### Calculated densities of states near the Fermi level for crystals of space group I4/mmm

The table lists the densities of states near the Fermi level of 15 crystals of space group I4/mmm, calculated with r2SCAN in VASP 6.6.1. Each structure had first been relaxed with PBE. Mean atomic masses are given for reference and follow from the formulae.

```
crystal,mean atomic mass (u),DOS within 0.2 eV of the Fermi level (states/eV per atom)
Ni5Cu3,60.51,0.928
Ta3NbRu4,130.00,0.802
Fe4Ni,56.41,0.710
LaFe2P2,62.51,0.691
Fe3Pt2,111.54,0.685
Ta2Te5,142.84,0.617
Cs2AgF4,64.24,0.477
YGa2Pt2,123.70,0.457
LaRu2Si2,79.44,0.413
TaMo2,124.28,0.401
BaRu2As2,97.86,0.346
Hg2WO4,92.72,0.301
Sr2VO4,41.45,0.299
V2O5,25.98,0.271
LaCu2Si2,64.43,0.271
```

No clear link between the mean atomic mass and the density of states near the Fermi level appears in these data. The 3 crystals that contain oxygen have a mean density of states near the Fermi level of 0.290 states/eV per atom, against 0.567 states/eV per atom for the others.